For 13 films with (11-20) faces that contain tellurium, the electron affinity, surface energy, ionisation energy and band gap were calculated with PBE. The calculations were run in GPAW 26.7.0, and the results are collected in the table below.

| crystal | crystal structure | film | electron affinity (eV) | surface energy (J/m²) | ionisation energy (eV) | band gap (eV) |
|---|---|---|---|---|---|---|
| Ca2TeSe(11-20) | R-3m | 4.4 Å | 2.50 | 0.52 | 4.9 | 2.4 |
| Ga2SiTe(11-20) | P3m1 | 8.3 Å | 3.98 | 0.43 | 4.9 | 0.9 |
| MgTe(11-20) | wurtzite | 4.6 Å | 3.02 | 0.26 | 6.0 | 3.0 |
| Cd2TeS(11-20) | R3m | 6.7 Å | 4.06 | 0.23 | 5.5 | 1.5 |
| Pb2TeSe(11-20) | R-3m | 9.0 Å | 3.76 | 0.23 | 4.8 | 1.0 |
| SnPbTe2(11-20) | R-3m | 9.2 Å | 3.89 | 0.20 | 4.6 | 0.7 |
| MgCd3Te2Se2(11-20) | P3m1 | 11.3 Å | 4.05 | 0.20 | 5.4 | 1.4 |
| CdSnTe3(11-20) | R3m | 6.5 Å | 4.79 | 0.20 | 5.1 | 0.3 |
| Zn2TeS(11-20) | R3m | 8.2 Å | 3.70 | 0.18 | 5.5 | 1.8 |
| Cd3TeSeS(11-20) | P3m1 | 4.4 Å | 3.75 | 0.18 | 5.7 | 2.0 |
| LiGaTe2(11-20) | R3m | 11.0 Å | 4.54 | 0.15 | 5.2 | 0.7 |
| MnCdTe2(11-20) | P-3m1 | 4.2 Å | 4.60 | 0.12 | 5.0 | 0.4 |
| ZnBeTeS(11-20) | R3m | 3.9 Å | 2.85 | −0.02 | 6.0 | 3.1 |

The electron affinity ranges from 2.50 eV for Ca2TeSe(11-20) to 4.79 eV for CdSnTe3(11-20). A larger band gap usually goes together with a smaller electron affinity in this table.

The tendency does not hold for Cd2TeS(11-20) and SnPbTe2(11-20). Of the two, Cd2TeS(11-20) has the larger band gap, at 1.5 eV compared with 0.7 eV. Its electron affinity, however, is larger: 4.06 eV compared with 3.89 eV. The 5 crystals that contain cadmium have a mean electron affinity of 4.25 eV. For the others, the mean is 3.53 eV.